We calculated the density of states near the Fermi level, defect formation energy, maximum shift of a host atom and outward shift of the neighbours of 7 point defects in crystals that contain ruthenium with PBE. The calculations used the unnamed code. The table gives the results.

| crystal | crystal structure | defect | DOS within 0.4 eV of the Fermi level (states/eV per atom) | defect formation energy (eV) | max. shift of a host atom (Å) | mean outward shift of neighbours (Å) |
|---|---|---|---|---|---|---|
| TiIr2RuO8 | Pmmm | Ru-on-Ir antisite (site 2 of 2), cell of 24 atoms | 0.510 | −0.74 | 0.022 | −0.01 |
| RhRu3 | P-6m2 | Ru-on-Rh antisite, cell of 36 atoms | 0.920 | −0.05 | 0.015 | −0.01 |
| NiRu3 | P-6m2 | Ru-on-Ni antisite, +1% biaxial strain in the (0001) plane, cell of 36 atoms | 1.071 | 0.11 | 0.018 | 0.01 |
| PtRu2 | Immm | Ru-on-Pt antisite, cell of 27 atoms | 0.967 | 0.21 | 0.045 | −0.04 |
| Ru2SbP | Pmn2_1 | Sb-on-Ru antisite (11-fold site), cell of 32 atoms | 0.522 | 1.97 | 0.497 | 0.12 |
| MgRuSn4 | I4/mcm | Ru vacancy, cell of 23 atoms | 0.373 | 1.99 | 0.047 | −0.02 |
| PtRu5 | P-6m2 | Ru vacancy (site 1 of 3), +1.5% biaxial strain in the (0001) plane, cell of 23 atoms | 1.079 | 2.25 | 0.076 | −0.03 |

The density of states near the Fermi level ranges from 0.373 states/eV per atom for the Ru vacancy in MgRuSn4 to 1.079 states/eV per atom for the Ru vacancy in PtRu5. We find no clear link between outward shift of the neighbours and density of states near the Fermi level in these crystals.